## Table of maximum shift of a host atom, maximum atomic spin moment and defect formation energy for point defects in crystals that contain antimony

This table lists the maximum shift of a host atom, maximum atomic spin moment and defect formation energy of 15 point defects in crystals that contain antimony, which I calculated with PBE in the unnamed plane-wave code.

```json
[
  {"crystal": "NaSb3F10", "crystal structure": "P6_3", "defect": "Cu interstitial, cell of 29 atoms", "max. shift of a host atom (Å)": 0.9, "max. spin moment of an atom (μB)": 0.06, "defect formation energy (eV)": 2.718},
  {"crystal": "Ga3InSb2As2", "crystal structure": "P3m1", "defect": "Ga vacancy (site 2 of 3), +1.6% biaxial strain in the (0001) plane, cell of 31 atoms", "max. shift of a host atom (Å)": 0.3, "max. spin moment of an atom (μB)": 0.06, "defect formation energy (eV)": 2.162},
  {"crystal": "Sr3LiSbO6", "crystal structure": "R-3c", "defect": "Li-on-Sr antisite, cell of 44 atoms", "max. shift of a host atom (Å)": 0.2, "max. spin moment of an atom (μB)": 0.07, "defect formation energy (eV)": 4.185},
  {"crystal": "GaIn2SbAs2", "crystal structure": "P3m1", "defect": "Sb vacancy (next to 3 Ga and 1 In), cell of 35 atoms", "max. shift of a host atom (Å)": 2.9, "max. spin moment of an atom (μB)": 0.07, "defect formation energy (eV)": 2.061},
  {"crystal": "BSb", "crystal structure": "zinc blende", "defect": "Sb vacancy, cell of 31 atoms", "max. shift of a host atom (Å)": 0.2, "max. spin moment of an atom (μB)": 0.11, "defect formation energy (eV)": 5.941},
  {"crystal": "Ga4Sb2AsP", "crystal structure": "Pm", "defect": "P interstitial, cell of 33 atoms", "max. shift of a host atom (Å)": 1.5, "max. spin moment of an atom (μB)": 0.16, "defect formation energy (eV)": 1.809},
  {"crystal": "TiCoSb", "crystal structure": "half-Heusler", "defect": "F interstitial, cell of 25 atoms", "max. shift of a host atom (Å)": 1.0, "max. spin moment of an atom (μB)": 0.58, "defect formation energy (eV)": 0.714},
  {"crystal": "FeSb3", "crystal structure": "Im-3", "defect": "Fe vacancy, cell of 31 atoms", "max. shift of a host atom (Å)": 0.1, "max. spin moment of an atom (μB)": 1.01, "defect formation energy (eV)": 1.143},
  {"crystal": "Ba2VSbO6", "crystal structure": "P4/mmm", "defect": "H interstitial, cell of 31 atoms", "max. shift of a host atom (Å)": 0.4, "max. spin moment of an atom (μB)": 1.37, "defect formation energy (eV)": 0.542},
  {"crystal": "NiSbO3", "crystal structure": "R3", "defect": "Sb-on-Ni antisite (site 1 of 2), cell of 40 atoms", "max. shift of a host atom (Å)": 0.4, "max. spin moment of an atom (μB)": 1.40, "defect formation energy (eV)": 1.444},
  {"crystal": "NiSb2O4", "crystal structure": "P4_2/mbc", "defect": "O interstitial, cell of 29 atoms", "max. shift of a host atom (Å)": 0.2, "max. spin moment of an atom (μB)": 1.55, "defect formation energy (eV)": -0.180},
  {"crystal": "Ta3Mn3Sb2", "crystal structure": "Pmm2", "defect": "Mn-on-Sb antisite (site 1 of 2), cell of 32 atoms", "max. shift of a host atom (Å)": 0.3, "max. spin moment of an atom (μB)": 2.58, "defect formation energy (eV)": 0.120},
  {"crystal": "CrSb2", "crystal structure": "I4/mcm", "defect": "Cr vacancy, cell of 23 atoms", "max. shift of a host atom (Å)": 0.1, "max. spin moment of an atom (μB)": 2.61, "defect formation energy (eV)": -0.239},
  {"crystal": "EuOs4Sb12", "crystal structure": "Im-3", "defect": "Os-on-Sb antisite, cell of 34 atoms", "max. shift of a host atom (Å)": 0.4, "max. spin moment of an atom (μB)": 6.82, "defect formation energy (eV)": 1.851},
  {"crystal": "GdYSb2", "crystal structure": "R-3m", "defect": "Gd-on-Y antisite, cell of 28 atoms", "max. shift of a host atom (Å)": 0.0, "max. spin moment of an atom (μB)": 6.96, "defect formation energy (eV)": 0.014}
]
```

Of the crystals in the table, 3 contain arsenic. Their mean maximum atomic spin moment is 0.10 μB, while the others average 2.09 μB. I see a tendency for crystals with a larger maximum atomic spin moment to have a lower defect formation energy, with some exceptions. The Os-on-Sb antisite in EuOs4Sb12 has a larger maximum atomic spin moment than the H interstitial in Ba2VSbO6 (6.82 μB against 1.37 μB), yet its defect formation energy is higher (1.851 eV against 0.542 eV). The Sb vacancy in BSb and the Ga vacancy in Ga3InSb2As2 also go against the tendency. The Sb vacancy in BSb has the larger maximum atomic spin moment (0.11 μB against 0.06 μB), yet its defect formation energy of 5.941 eV is higher than that of the Ga vacancy in Ga3InSb2As2, which is 2.162 eV.

For the defects, the charge is zero and the reference for exchanged atoms is the pure elements.